# The longitudinal speed of sound, shear modulus and Poisson's ratio of crystals of four elements from calculation

The calculations used PET-OMat-S as implemented in UPET 0.3.1. They were carried out for 14 crystals of four elements. The table gives the resulting longitudinal speed of sound, shear modulus and Poisson's ratio. The mean atomic mass depends only on the formula. It is not an output of the calculations.

```
crystal,longitudinal speed of sound (km/s),shear modulus (GPa),Poisson's ratio,mean atomic mass (u)
GaInSbN (R3m),3.846,21.1,0.3417,80.1
Mg3Zn3Se4S2 (Pmn2_1),4.680,21.7,0.3195,54.1
GaCdAsSe (R3m),3.962,24.6,0.2867,84.0
BaSrCd4Si4 (Cm),3.739,19.4,0.3287,78.7
GaIn2AsP2 (Cc),4.662,33.7,0.2585,72.7
MnCoNi3Pd3 (P-4m2),5.031,69.4,0.3050,76.2
Zr7HfC6N2 (C2/m),7.668,162.1,0.2065,57.3
SrLaNi2S6 (Fm-3m),4.603,11.8,0.4324,53.6
Al2Ga4As3P3 (Pm),5.586,43.2,0.2407,54.2
TiCrCN (Pmmm),8.330,129.9,0.2415,31.5
Si4Ge2SnC3 (I-4m2),6.777,66.2,0.2563,41.2
FeNiPdRh (Pmmm),5.147,83.3,0.2761,81.0
GaB2SbAs2 (I-4m2),5.612,61.8,0.2157,60.5
Sc2AlIn2N5 (C2/m),7.359,110.6,0.2409,41.7
```

The longitudinal speed of sound ranges from 3.739 km/s for BaSrCd4Si4 to 8.330 km/s for TiCrCN. The table shows a tendency. A higher longitudinal speed of sound usually comes with a higher shear modulus. Compare SrLaNi2S6 with GaInSbN. SrLaNi2S6 has the higher longitudinal speed of sound of the two, 4.603 km/s against 3.846 km/s. Its shear modulus is still lower, 11.8 GPa against 21.1 GPa. This pair is an exception.